Table of calculated net spin moment per atom and density of states near the Fermi level for crystals that contain palladium

This section reports calculated net spin moment per atom and density of states near the Fermi level for 17 crystals that contain palladium. All values were obtained with WC as implemented in FLEUR. The atomic positions and cell parameters were fixed at the result of a preceding relaxation with PBE.

| crystal | structure | net moment per atom (μB) | DOS within 0.2 eV of the Fermi level (states/eV per atom) |
|---|---|---|---|
| Fe2PdPt | Pmmm | 1.659 | 0.680 |
| NiPd | P4/mmm | 0.529 | 1.690 |
| MnFeNiPd | Pmmm | 1.847 | 1.037 |
| Fe3Co2Pd5 | C2/m | 1.448 | 0.909 |
| Ni2PdPt | Pmmm | 0.536 | 1.544 |
| TiCoCuPd | P4mm | 0.000 | 0.462 |
| SmGa3Pd | I-4m2 | 1.172 | 2.656 |
| FePd | CsCl type | 1.711 | 1.472 |
| MnFePd2 | P4/mmm | 1.894 | 1.072 |
| Co4PdPt | R-3m | 1.354 | 1.144 |
| Fe2Co3Ni2Pd | Pmm2 | 1.509 | 0.787 |
| Fe2Ni2PdPt3 | Pmm2 | 1.158 | 0.881 |
| PdRu4Si | P-6m2 | 0.256 | 1.402 |
| CePd2P2 | I4/mmm | 0.097 | 1.184 |
| Ni3Pd | P-6m2 | 0.591 | 2.116 |
| Fe2Pd3Pt2 | I4/mmm | 0.956 | 1.353 |
| Fe3Pd | Cu3Au type | 2.122 | 1.156 |

The largest net spin moment per atom in the table belongs to Fe3Pd (2.122 μB), the smallest to TiCoCuPd (0.000 μB). The net spin moment per atom and the density of states near the Fermi level do not appear to be related in any systematic way here. The calculations give no indication of whether each of these crystals can be produced. Some of them have so far been described only in theory.